### Calculated values of maximum atomic spin moment and formation energy for crystals of space group P-1 that contain oxygen

Calculations with PBE+U in VASP were carried out for 9 crystals of space group P-1 that contain oxygen. The resulting maximum atomic spin moment and formation energy are summarized in the table.

```
crystal     max. spin moment of an atom (μB)  formation energy (eV/atom)
VAg2O2F                                 1.88                      −1.564
KNa3MnO4                                3.11                      −1.724
VCu3I6O18                               1.89                      −0.900
V6Fe2NiO18                              3.72                      −2.144
Y4CoO7                                  2.58                      −3.495
Li4TiV3O8                               2.44                      −2.626
V3Cu2BiO8                               1.86                      −1.831
CaV3CoO10                               2.97                      −2.301
RbV8O16                                 1.49                      −2.485
```

Values of the maximum atomic spin moment range from 1.49 μB for RbV8O16 to 3.72 μB for V6Fe2NiO18. For the crystals considered here, maximum atomic spin moment and formation energy vary largely independently of each other.